# Reading a table of band gaps for crystals that contain beryllium

We calculated the band gaps of 7 crystals that contain beryllium with PBE+D3(BJ), running the calculations in the unnamed code. The table gathers the results. The mean atomic mass in the table is not a result of the calculations. It follows directly from the chemical formula.

```
crystal             mean atomic mass (u)  band gap (eV)
Be2TeS2 (P-4m2)                     41.9           0.00
MgBe2S4 (P-3m1)                     24.4           0.00
BeS (rock salt)                     20.5           1.01
BeTe (zinc blende)                  68.3           1.92
BeTe (Pmmn)                         68.3           2.14
BeBr2 (CdCl2 type)                  56.3           3.97
BeO (wurtzite)                      12.5           7.70
```

Splitting the table helps here. Crystals that contain sulfur, 3 in all, average 0.34 eV in band gap, and the rest average 3.93 eV. If you look for a link between mean atomic mass and band gap here, you will not find a clear one.

With PBE+D3(BJ), calculated band gaps are usually smaller than those found by measurement.